**The band gaps of crystals that contain nitrogen**

For 8 crystals that contain nitrogen we have calculated the band gaps with TASK, using GPAW 26.7.0, and the results are collected in the following table. The structures used here are not relaxed with the present method but had been relaxed earlier with PBE. Unlike the other columns, the mean atomic mass is not calculated but follows from the formula alone.

| crystal | band gap (eV) | mean atomic mass (u) |
|---|---|---|
| Ga4N3F3 (C2) | 2.332 | 37.79 |
| Sc2InN3 (Immm) | 1.989 | 41.13 |
| AlGaIn2N4 (Pm) | 1.722 | 47.80 |
| Sc2GaN3 (P-3m1) | 1.604 | 33.61 |
| InBN2 (P3m1) | 1.388 | 38.41 |
| GaIn3N4 (P-43m) | 0.594 | 58.78 |
| InN (wurtzite) | 0.372 | 64.41 |
| ZnSnN2 (R3m) | 0.000 | 53.03 |

The band gap tends to run against the mean atomic mass. Crystals whose mean atomic mass is higher mostly show a smaller band gap, though not in every case. Compare Sc2InN3 with Sc2GaN3. The mean atomic mass is 41.13 u for Sc2InN3 and 33.61 u for Sc2GaN3, so that of Sc2InN3 is higher. Even so, the band gap of Sc2InN3, 1.989 eV, is larger than that of Sc2GaN3, 1.604 eV. The band gap spans a range from 0.000 eV for ZnSnN2 up to 2.332 eV for Ga4N3F3. The mean atomic mass of Ga4N3F3 (37.79 u) is close to that of InBN2 (38.41 u). Their band gap, however, differs clearly, 2.332 eV against 1.388 eV.